Density of states near the Fermi level and distance to the site's neighbours of nitrogen-doped crystals

We calculated density of states near the Fermi level and distance to the site's neighbours for 14 nitrogen-doped crystals with PBE, running the unnamed code. The values follow.

\begin{tabular}{lrrrr}
\hline
crystal & crystal structure & defect & DOS within 0.4 eV of the Fermi level (states/eV per atom) & mean distance to neighbours (Å) \\
\hline
La4Se3S & Pm-3m & N-doped, cell of 32 atoms & 0.596 & 2.7260 \\
Ti4O5 & I4/m & N-doped, cell of 36 atoms & 0.432 & 2.0430 \\
TiNbInC & P-6m2 & N-doped, cell of 32 atoms & 0.410 & 2.1545 \\
Ti3NbAl2C2 & P3m1 & N-doped, cell of 32 atoms & 0.375 & 2.1375 \\
Si2GeC & P3m1 & N-doped, cell of 36 atoms & 0.212 & 2.0741 \\
Si3Ge3Sn2C2 & Cm & N-doped, cell of 30 atoms & 0.159 & 1.8169 \\
Nb4PC2S & P-6m2 & N-doped, +2.4\% biaxial strain in the (0001) plane, cell of 32 atoms & 0.419 & 2.2463 \\
TiB & Pnma & N-doped, cell of 32 atoms & 0.505 & 1.7496 \\
ZrHfAl4C5 & R3m & N-doped, cell of 33 atoms & 0.131 & 2.2833 \\
ScNbB2 & Pmn2\_1 & N-doped, cell of 32 atoms & 0.508 & 1.9344 \\
TaMoC2 & P-6m2 & N-doped, cell of 48 atoms & 0.482 & 2.2354 \\
ZnSiCS & R3m & N-doped, cell of 28 atoms & 0.189 & 1.6609 \\
Ba2ZrNbO6 & P4/mmm & N-doped, cell of 40 atoms & 0.180 & 2.0016 \\
HfWO4 & Pc & N-doped, cell of 24 atoms & 0.379 & 2.0231 \\
\hline
\end{tabular}

The distance to the site's neighbours is largest for N-doped La4Se3S and smallest for N-doped ZnSiCS. In these data, density of states near the Fermi level does not follow distance to the site's neighbours in any clear way. With distance to the site's neighbours 2.0016 Å for N-doped Ba2ZrNbO6 and 2.0231 Å for N-doped HfWO4, the two are close, yet their densities of states near the Fermi level differ clearly: 0.180 states/eV per atom against 0.379 states/eV per atom. Split by whether they contain silicon, the crystals give mean distances to the site's neighbours of 1.8506 Å for the 3 that do and 2.1395 Å for the others.